## Calculated maximum gap near the Fermi level, distance to the site's neighbours and maximum atomic spin moment across point defects in crystals that contain silicon

The table lists 9 point defects in crystals that contain silicon. For each one it gives the maximum gap near the Fermi level, distance to the site's neighbours and maximum atomic spin moment. All values were calculated with PBE in VASP.

| crystal | crystal structure | defect | max. gap near the Fermi level (eV) | mean distance to neighbours (Å) | max. spin moment of an atom (μB) |
|---|---|---|---|---|---|
| Si3N4 | P6_3/m | Se-doped, cell of 28 atoms | 1.7 | 2.301 | 0.0 |
| Si2GeN4 | I-42d | 12.5% In | 2.5 | 2.088 | 0.1 |
| HfSiO4 | F-43m | B-doped, cell of 24 atoms | 4.4 | 1.469 | 0.2 |
| Si3GeO8 | P1 | Ga-doped, cell of 24 atoms | 4.4 | 1.839 | 0.2 |
| SiO2 | P4_12_12 | Sb-doped, cell of 24 atoms | 3.3 | 1.991 | 0.2 |
| SiSn3O8 | R-3 | N-doped, cell of 24 atoms | 0.9 | 2.053 | 0.5 |
| LaScSi2O7 | C2 | 7.14% N | 2.8 | 1.717 | 0.5 |
| Si3SnO8 | P2/m | 12.5% N | 2.0 | 1.974 | 0.6 |
| ZrSiO4 | I4_1/a | Nb-doped, cell of 24 atoms | 2.7 | 2.195 | 0.8 |

Sort the crystals by distance to the site's neighbours, and the maximum gap near the Fermi level mostly falls as you go. Not every crystal fits. Nb-doped ZrSiO4 has a larger distance to the site's neighbours than N-doped SiSn3O8, 2.195 Å against 2.053 Å. Yet its maximum gap near the Fermi level is larger, 2.7 eV against 0.9 eV. At the top for distance to the site's neighbours stands Se-doped Si3N4, with 2.301 Å. At the bottom stands B-doped HfSiO4, with 1.469 Å.